This table holds calculated mean nearest-neighbour distance, minimum direct gap, Debye temperature and elastic constant C33 for 15 crystals of space group P-3m1. The calculations used r2SCAN and were run in VASP.

```json
[
  {"crystal": "Mg3Sb2", "mean nearest-neighbour distance (Å)": 2.88, "minimum direct gap (eV)": 1.7, "elastic Debye temperature (K)": 245.7, "C33 (GPa)": 87.12},
  {"crystal": "SrCd2P2", "mean nearest-neighbour distance (Å)": 2.74, "minimum direct gap (eV)": 1.2, "elastic Debye temperature (K)": 308.0, "C33 (GPa)": 98.31},
  {"crystal": "YbMg2Sb2", "mean nearest-neighbour distance (Å)": 2.92, "minimum direct gap (eV)": 2.0, "elastic Debye temperature (K)": 260.0, "C33 (GPa)": 79.55},
  {"crystal": "SrCd2As2", "mean nearest-neighbour distance (Å)": 2.82, "minimum direct gap (eV)": 0.7, "elastic Debye temperature (K)": 259.0, "C33 (GPa)": 87.40},
  {"crystal": "SrCd2Sb2", "mean nearest-neighbour distance (Å)": 2.99, "minimum direct gap (eV)": 0.4, "elastic Debye temperature (K)": 197.9, "C33 (GPa)": 67.85},
  {"crystal": "MgCdS2", "mean nearest-neighbour distance (Å)": 2.66, "minimum direct gap (eV)": 2.1, "elastic Debye temperature (K)": 327.7, "C33 (GPa)": 171.61},
  {"crystal": "AlGaCu2O4", "mean nearest-neighbour distance (Å)": 1.88, "minimum direct gap (eV)": 2.6, "elastic Debye temperature (K)": 551.3, "C33 (GPa)": 557.60},
  {"crystal": "Y2O3", "mean nearest-neighbour distance (Å)": 2.27, "minimum direct gap (eV)": 5.2, "elastic Debye temperature (K)": 431.3, "C33 (GPa)": 184.94},
  {"crystal": "Pb6SeS5", "mean nearest-neighbour distance (Å)": 3.00, "minimum direct gap (eV)": 0.7, "elastic Debye temperature (K)": 225.8, "C33 (GPa)": 83.91},
  {"crystal": "AlIn2N3", "mean nearest-neighbour distance (Å)": 2.20, "minimum direct gap (eV)": 1.7, "elastic Debye temperature (K)": 597.7, "C33 (GPa)": 449.93},
  {"crystal": "CaMg2Sb2", "mean nearest-neighbour distance (Å)": 2.93, "minimum direct gap (eV)": 2.0, "elastic Debye temperature (K)": 297.0, "C33 (GPa)": 74.48},
  {"crystal": "CaCd2P2", "mean nearest-neighbour distance (Å)": 2.70, "minimum direct gap (eV)": 1.3, "elastic Debye temperature (K)": 325.6, "C33 (GPa)": 98.36},
  {"crystal": "YBiO3", "mean nearest-neighbour distance (Å)": 2.33, "minimum direct gap (eV)": 2.7, "elastic Debye temperature (K)": 300.0, "C33 (GPa)": 169.50},
  {"crystal": "CdPb2Te3", "mean nearest-neighbour distance (Å)": 3.16, "minimum direct gap (eV)": 1.2, "elastic Debye temperature (K)": 159.7, "C33 (GPa)": 66.04},
  {"crystal": "AlGa2N3", "mean nearest-neighbour distance (Å)": 2.07, "minimum direct gap (eV)": 3.2, "elastic Debye temperature (K)": 837.2, "C33 (GPa)": 604.59}
]
```

- The highest elastic constant C33 is found for AlGa2N3, with 604.59 GPa. The lowest is found for CdPb2Te3, with 66.04 GPa.
- In most cases, the crystal with the higher elastic constant C33 has the smaller mean nearest-neighbour distance.
- An exception: Pb6SeS5 has a higher elastic constant C33 than CaMg2Sb2 (83.91 GPa against 74.48 GPa), yet its mean nearest-neighbour distance of 3.00 Å is larger than the 2.93 Å of CaMg2Sb2.